This table holds calculated values of the density and mean nearest-neighbour distance for 17 crystals of the CsCl type. All calculations used AM05 and were run in SIESTA.

```
crystal  density (g/cm³)  mean nearest-neighbour distance (Å)
FeCo                8.72                               2.4213
CuPd               10.93                               2.5601
LiAu               11.77                               2.6536
ZnAg                9.58                               2.6918
ZnAu               14.22                               2.7096
WMo                14.94                               2.7231
ScRu                7.62                               2.7447
AuW                19.51                               2.7613
InCu                8.75                               2.8010
ScPt               11.52                               2.8218
MgAu               10.47                               2.8357
ScCd                6.19                               3.0156
NaZn                3.35                               3.0542
LaZn                6.76                               3.1949
CaCd                4.79                               3.2510
KAu                 6.67                               3.3674
CsCl                3.97                               3.5751
```

CsCl has the largest mean nearest-neighbour distance in the table, 3.5751 Å, and FeCo the smallest, 2.4213 Å. As a rule, the mean nearest-neighbour distance tends to be smaller where the density is higher. Against the tendency, the mean nearest-neighbour distance of AuW is larger than that of FeCo (2.7613 Å against 2.4213 Å), even though AuW has the higher density (19.51 g/cm³ against 8.72 g/cm³).